Point defects in crystals that contain carbon and their calculated maximum atomic spin moment and maximum gap near the Fermi level

All values of maximum atomic spin moment and maximum gap near the Fermi level in the table refer to 8 point defects in crystals that contain carbon and were computed with VASP at the HSE06 level. All calculations were carried out on structures that had been relaxed beforehand using r2SCAN.

\begin{tabular}{lrrrr}
\hline
crystal & crystal structure & defect & max. spin moment of an atom (μB) & max. gap near the Fermi level (eV) \\
\hline
CuCSN & R3m & Mn-doped, cell of 32 atoms & 3.85 & 2.24 \\
C & – & 3.12\% Li, sheet & 0.46 & 0.70 \\
SiC & R3m & 14.3\% Bi & 0.39 & 0.44 \\
CaC2 & C2/m & B-doped, cell of 24 atoms & 0.37 & 1.70 \\
MgCN2 & R-3m & Ge-doped, cell of 64 atoms & 0.31 & 1.80 \\
AgCNO & R3m & N vacancy, cell of 31 atoms & 0.21 & 2.99 \\
GeC & zinc blende & C vacancy, cell of 31 atoms & 0.20 & 1.25 \\
Sc4C3 & I-43d & Pb-doped, cell of 28 atoms & 0.12 & 0.71 \\
\hline
\end{tabular}

Of all entries, Mn-doped CuCSN shows the largest maximum atomic spin moment, 3.85 μB, and Pb-doped Sc4C3 the smallest, 0.12 μB. No systematic connection between the maximum atomic spin moment and the maximum gap near the Fermi level is apparent in these data. For the 3 crystals that contain nitrogen, the mean maximum atomic spin moment amounts to 1.46 μB, whereas the other crystals have a mean of 0.31 μB.